### Computed ionisation energy, electron affinity and band gap across films that contain oxygen

Below are the ionisation energy, electron affinity and band gap for 9 films that contain oxygen, calculated with LDA as implemented in CP2K. These calculations start from structures that had already been relaxed with PBEsol.

```
crystal          crystal structure    film  ionisation energy (eV)  electron affinity (eV)  band gap (eV)
TiO2(010)                     Pbca   4.6 Å                   8.435                     5.1           3.31
MgO(10-10)                P6_3/mmc   9.1 Å                   5.591                     2.5           3.05
Y2ScAlO6(11-20)              P-6m2   5.3 Å                   5.166                     2.2           2.92
MgZnO2(11-20)                 P3m1   6.5 Å                   6.071                     3.9           2.13
MgZn3O4(010)                    Cm   8.1 Å                   6.205                     4.6           1.64
GaInO3(0001)                   R-3   4.7 Å                   5.736                     4.5           1.28
Cu2O(111)                    Pn-3m   9.8 Å                   5.267                     4.7           0.54
YCrO3(001)                    Pnma  10.4 Å                   4.214                     3.9           0.35
InCuO2(11-20)             P6_3/mmc   8.3 Å                   4.945                     4.7           0.20
```

There is a general tendency for the band gap to be larger where the ionisation energy is higher, with some exceptions. One pair that goes against the trend is MgZn3O4(010) and MgO(10-10). The ionisation energy is 6.205 eV for MgZn3O4(010) and 5.591 eV for MgO(10-10), while the band gap is 1.64 eV and 3.05 eV, so the band gap of MgZn3O4(010) is smaller despite its higher ionisation energy.

Likewise, the ionisation energy of GaInO3(0001) is higher than that of Y2ScAlO6(11-20) (5.736 eV compared with 5.166 eV), although its band gap (1.28 eV) is smaller than the 2.92 eV found for Y2ScAlO6(11-20). For Y2ScAlO6(11-20) and Cu2O(111) the ionisation energy is practically the same (5.166 eV and 5.267 eV), whereas the band gap comes out at 2.92 eV and 0.54 eV respectively. TiO2(010) has the largest band gap in the table at 3.31 eV, while InCuO2(11-20) has the smallest at 0.20 eV.